Each row of the table is one of 12 crystals that contain copper. The columns give the density of states near the Fermi level, formation energy, mean nearest-neighbour distance and density. These are results of PBE calculations in VASP.

| crystal | DOS within 0.2 eV of the Fermi level (states/eV per atom) | formation energy (eV/atom) | mean nearest-neighbour distance (Å) | density (g/cm³) |
|---|---|---|---|---|
| Ca4Cu2PbBi (R-3m) | 0.28 | −0.4021 | 3.160 | 5.46 |
| CuAg2Bi (P3m1) | 0.37 | 0.2478 | 2.776 | 9.86 |
| CuAgIrRu (P4mm) | 0.65 | 0.1537 | 2.660 | 13.25 |
| AlNiCu (Imm2) | 0.48 | −0.3486 | 2.507 | 6.77 |
| CdCu2 (I4/mmm) | 0.30 | 0.0553 | 2.600 | 8.87 |
| BaCuP (P6_3/mmc) | 0.14 | −0.7416 | 2.739 | 5.44 |
| Cu5AgSn2 (Amm2) | 0.27 | 0.0361 | 2.681 | 8.87 |
| NiCu2AuSn4 (P3m1) | 0.34 | −0.1303 | 2.628 | 8.99 |
| MgCuBiBr (P4/mmm) | 0.56 | −0.1285 | 2.716 | 6.30 |
| CoCu (Cmme) | 0.85 | 0.1170 | 2.423 | 8.80 |
| RbScCuN2 (P-4m2) | 0.52 | −0.4037 | 2.296 | 3.84 |
| CuAg2Sn (Pmm2) | 0.28 | 0.0391 | 2.876 | 9.22 |

No crystal in the table has a formation energy above that of CuAg2Bi, which is 0.2478 eV/atom. No crystal has one below that of BaCuP, which is −0.7416 eV/atom. As a rule, a higher density goes with a higher formation energy in this table. An exception is NiCu2AuSn4. Its density of 8.99 g/cm³ is higher than the 8.80 g/cm³ of CoCu. Its formation energy of −0.1303 eV/atom is lower than the 0.1170 eV/atom of CoCu. Group the crystals by whether they contain silver. There are 4 that do, with a mean formation energy of 0.1192 eV/atom. The others have a mean formation energy of −0.2478 eV/atom.

Volumes from PBE are usually a little too large. The densities are therefore slightly too low. Whether all of these crystals can be made is not answered by such calculations. Some of them have only been studied on paper.